Table of minimum direct gap, density and volume per atom for crystals of three elements

8 crystals of three elements listed. Their minimum direct gap, density and volume per atom were calculated with PBE, run in VASP. Mean atomic mass was taken from the chemical formula. No calculation involved.

| crystal | minimum direct gap (eV) | density (g/cm³) | mean atomic mass (u) | volume per atom (Å³) |
|---|---|---|---|---|
| Sc3InN4 (I4/mmm) | 0.711 | 5.319 | 38.2 | 11.93 |
| Zr3Si3N8 (C2) | 1.619 | 4.609 | 33.6 | 12.10 |
| HfPbO3 (Imma) | 2.347 | 10.188 | 86.7 | 14.14 |
| VTlC2 (R3m) | 0.642 | 7.831 | 69.8 | 14.81 |
| Hf2In2O7 (C2/m) | 2.595 | 6.792 | 63.5 | 15.53 |
| K3Cu3As2 (R-3m) | 1.339 | 3.735 | 57.2 | 25.44 |
| GePb3Te4 (P4/mmm) | 0.641 | 7.451 | 150.6 | 33.56 |
| SnPbAs2 (R3m) | 0.300 | 5.500 | 118.9 | 35.91 |

Density runs from 3.735 g/cm³ for K3Cu3As2 up to 10.188 g/cm³ for HfPbO3. Most crystals here follow one pattern. The higher the density, the higher the mean atomic mass. A few break it. HfPbO3 and GePb3Te4 go against this. Density: 10.188 g/cm³ for HfPbO3, 7.451 g/cm³ for GePb3Te4. Mean atomic mass: 86.7 u for HfPbO3, 150.6 u for GePb3Te4. So HfPbO3 has the higher density but the lower mean atomic mass. The atoms of GePb3Te4 take up more room than those of HfPbO3: 33.56 Å³ against 14.14 Å³ per atom. That is why GePb3Te4 is less dense even with heavier atoms. Density is mean atomic mass over volume per atom. 3 crystals contain lead. Their mean density is 7.713 g/cm³. The others average 5.657 g/cm³. Measured volumes are usually slightly smaller than those from PBE. The PBE densities are therefore slightly too low.